### Calculated maximum gap near the Fermi level, distance to the site's neighbours and substitution energy for aluminium-doped crystals

We calculate the maximum gap near the Fermi level, distance to the site's neighbours and substitution energy of 12 aluminium-doped crystals with r2SCAN in VASP and collect the values in the table below.

```
crystal    crystal structure                             defect  max. gap near the Fermi level (eV)  mean distance to neighbours (Å)  substitution energy (eV)
Cd4Te2SeS                R3m         Al-doped, cell of 32 atoms                                 0.4                             2.53                     0.633
Ga2InAs3                Pmm2         Al-doped, cell of 24 atoms                                 0.5                             2.47                    -0.342
CaZn2As2               P-3m1         Al-doped, cell of 30 atoms                                 0.6                             2.49                     0.571
Cd3HgSeS3                R3m         Al-doped, cell of 32 atoms                                 0.8                             2.33                    -1.417
CdTe             zinc blende         Al-doped, cell of 32 atoms                                 1.1                             2.68                     1.200
SiTe2                      –  Al-doped, sheet, cell of 24 atoms                                 1.6                             2.63                    -0.445
WSnO5                     C2         Al-doped, cell of 28 atoms                                 1.9                             1.94                    -1.716
ScN              zinc blende         Al-doped, cell of 32 atoms                                 2.7                             1.95                     1.018
Si5SnC6                 P31m         Al-doped, cell of 36 atoms                                 2.8                             2.01                     1.328
Si2GeSnO8                 P1         Al-doped, cell of 24 atoms                                 3.5                             1.74                     2.719
MgScGaO4                 R3m         Al-doped, cell of 28 atoms                                 3.5                             1.80                     0.469
Mg2ZnO3                P-3m1         Al-doped, cell of 24 atoms                                 3.8                             2.00                    -0.380
```

Across these crystals, the maximum gap near the Fermi level does not follow the substitution energy in any clear way. We split the table: the 3 crystals that contain silicon average 1.201 eV in substitution energy, the others 0.004 eV.